Calculations with PBEsol in the unnamed plane-wave code provided the volume per atom and transverse speed of sound of 7 crystals of space group P31m, which are listed in the table below.

```
crystal      volume per atom (Å³)  transverse speed of sound (km/s)
Cd5HgSeS5                  25.348                             1.745
B6SbP5                     12.420                             6.191
AlGa2In3N6                 13.220                             3.413
AlGa2In3P6                 22.731                             3.011
AlGa2In3As6                25.396                             2.442
Ga6As5N                    20.276                             2.894
AlGa2Ag3S6                 18.203                             2.388
```

For most pairs of crystals, the one with the larger volume per atom has the lower transverse speed of sound. One counterexample is AlGa2In3P6, whose volume per atom of 22.731 Å³ is larger than that of AlGa2Ag3S6 (18.203 Å³). Its transverse speed of sound of 3.011 km/s is nevertheless higher than the 2.388 km/s found for AlGa2Ag3S6. Along AlGa2In3N6 13.220 Å³, AlGa2In3P6 22.731 Å³, AlGa2In3As6 25.396 Å³, where only one element changes down its group, the volume per atom increases throughout. Of all entries, AlGa2In3As6 shows the largest volume per atom and B6SbP5 the smallest, with values of 25.396 Å³ and 12.420 Å³.